**Minimum direct gap and surface energy for a set of films with (100) faces that contain oxygen**

Listed here are 9 films with (100) faces that contain oxygen together with their minimum direct gap and surface energy, each obtained from a PBEsol calculation in VASP.

```
crystal        crystal structure    film  minimum direct gap (eV)  surface energy (J/m²)
SiGeO4(100)               Pmn2_1   4.2 Å                     0.34                  2.354
ScTaO4(100)                 Cmmm  10.0 Å                     0.38                  2.246
GeSnO4(100)               Pmn2_1   9.2 Å                     0.49                  1.711
Zn2AgBO4(100)              I-42m   4.7 Å                     1.12                  1.384
ZrSi3O8(100)                Cmmm   9.1 Å                     1.93                  1.200
NbAlO4(100)                 P2_1  14.6 Å                     2.55                  1.272
HfTiO4(100)                 Pmma   3.9 Å                     2.99                  0.778
HfO2(100)               I4_1/amd   6.0 Å                     4.12                  1.171
SiO2(100)                   P2_1   8.7 Å                     5.27                  1.095
```

Taken as a whole, the table shows a tendency for the surface energy to be lower in crystals whose minimum direct gap is larger. Not every pair follows the pattern. For NbAlO4(100) and ZrSi3O8(100), the minimum direct gaps are 2.55 eV and 1.93 eV, so NbAlO4(100) has the larger minimum direct gap, yet the surface energies are 1.272 J/m² and 1.200 J/m², and the surface energy of NbAlO4(100) is the higher one. Of all entries, SiGeO4(100) has the smallest minimum direct gap at 0.34 eV, and SiO2(100) the largest at 5.27 eV.